## Calculated electron–phonon coupling constant, phonon-limited resistivity at 300 K, formation energy and density of states near the Fermi level for crystals of space group Pm-3n

The table below lists the electron–phonon coupling constant, phonon-limited resistivity at 300 K, formation energy and density of states near the Fermi level of 15 crystals of space group Pm-3n, calculated with PBEsol in the unnamed plane-wave code.

| crystal | electron–phonon coupling λ | resistivity from phonons at 300 K (μΩ cm) | formation energy (eV/atom) | DOS within 0.2 eV of the Fermi level (states/eV per atom) |
|---|---|---|---|---|
| Ti3Pt | 0.7 | 66.6 | −0.68 | 1.2 |
| Ta3Ir | 0.3 | 21.4 | −0.48 | 0.4 |
| Nb3Sb | 0.3 | 62.9 | −0.34 | 0.6 |
| Ta3Rh | 0.3 | 26.0 | −0.33 | 0.5 |
| Nb3Rh | 0.8 | 48.6 | −0.28 | 0.8 |
| Nb3Os | 0.5 | 25.8 | −0.26 | 0.7 |
| AlMo3 | 0.3 | 19.5 | −0.24 | 0.4 |
| V3Co | 0.3 | 26.2 | −0.23 | 0.8 |
| GaMo3 | 0.4 | 24.6 | −0.20 | 0.4 |
| V3Ni | 0.8 | 112.2 | −0.18 | 1.5 |
| Ta3Pd | 1.2 | 113.7 | −0.18 | 1.1 |
| AlCu3 | 0.3 | 12.4 | −0.15 | 0.3 |
| TiMo3 | 0.5 | 40.0 | 0.00 | 0.9 |
| NiMo3 | 1.1 | 49.6 | 0.02 | 1.0 |
| AgMo3 | 0.6 | 31.6 | 0.37 | 0.8 |

The phonon-limited resistivity at 300 K was highest for Ta3Pd (113.7 μΩ cm) and lowest for AlCu3 (12.4 μΩ cm). In most cases, the crystals with the higher density of states near the Fermi level also showed the higher phonon-limited resistivity at 300 K. An exception to this was found in V3Co compared with Nb3Sb: 0.8 states/eV per atom against 0.6 states/eV per atom for the density of states near the Fermi level, which is higher for V3Co, but 26.2 μΩ cm against 62.9 μΩ cm for the phonon-limited resistivity at 300 K, which is lower for V3Co.